For 17 crystals that contain molybdenum, the table gives the density of states near the Fermi level and mean nearest-neighbour distance as calculated with PBE+D3(BJ). The calculations were run in GPAW. Unlike the other columns, the mean atomic mass was not calculated but taken from the formula.

<table>
<tr><th>crystal</th><th>structure</th><th>DOS within 0.2 eV of the Fermi level (states/eV per atom)</th><th>mean atomic mass (u)</th><th>mean nearest-neighbour distance (Å)</th></tr>
<tr><td>TiMoS4</td><td>Pm</td><td>0.58</td><td>45.3</td><td>2.40</td></tr>
<tr><td>NbMoS4</td><td>P-6m2</td><td>0.43</td><td>52.8</td><td>2.43</td></tr>
<tr><td>MoN</td><td>zinc blende</td><td>1.03</td><td>55.0</td><td>2.00</td></tr>
<tr><td>WMoC2O2</td><td>Cm</td><td>0.30</td><td>56.0</td><td>1.63</td></tr>
<tr><td>WMoN2F2</td><td>P-6m2</td><td>1.21</td><td>57.6</td><td>2.14</td></tr>
<tr><td>ZrMoPCl</td><td>Pmm2</td><td>0.46</td><td>63.4</td><td>2.52</td></tr>
<tr><td>MoSnSeS3</td><td>P3m1</td><td>0.29</td><td>65.0</td><td>2.51</td></tr>
<tr><td>HfMoS4</td><td>Pm</td><td>0.54</td><td>67.1</td><td>2.44</td></tr>
<tr><td>HfMoS4</td><td>Cm</td><td>0.52</td><td>67.1</td><td>2.44</td></tr>
<tr><td>TiMoSe3S</td><td>P3m1</td><td>0.21</td><td>68.8</td><td>2.49</td></tr>
<tr><td>PtMoS4</td><td>P-6m2</td><td>0.53</td><td>69.9</td><td>2.42</td></tr>
<tr><td>TaMo2Se3S3</td><td>P3m1</td><td>0.27</td><td>78.4</td><td>2.46</td></tr>
<tr><td>MoSbF</td><td>P-6m2</td><td>0.77</td><td>78.9</td><td>2.53</td></tr>
<tr><td>MoBr3</td><td>P6_3/mcm</td><td>0.14</td><td>83.9</td><td>2.58</td></tr>
<tr><td>ReMoSe2S2</td><td>Cm</td><td>0.43</td><td>84.0</td><td>2.43</td></tr>
<tr><td>PtMoTe2S2</td><td>P-6m2</td><td>0.56</td><td>101.7</td><td>2.58</td></tr>
<tr><td>LiMo3Te6</td><td>P-3m1</td><td>0.54</td><td>106.0</td><td>2.74</td></tr>
</table>

LiMo3Te6 has the largest mean nearest-neighbour distance in the table, 2.74 Å, and WMoC2O2 the smallest, 1.63 Å. Crystals with a higher mean atomic mass mostly have a larger mean nearest-neighbour distance as well. ReMoSe2S2 and ZrMoPCl go against this. The mean atomic mass of ReMoSe2S2 is higher (84.0 u against 63.4 u), but its mean nearest-neighbour distance is smaller than that of ZrMoPCl (2.43 Å against 2.52 Å).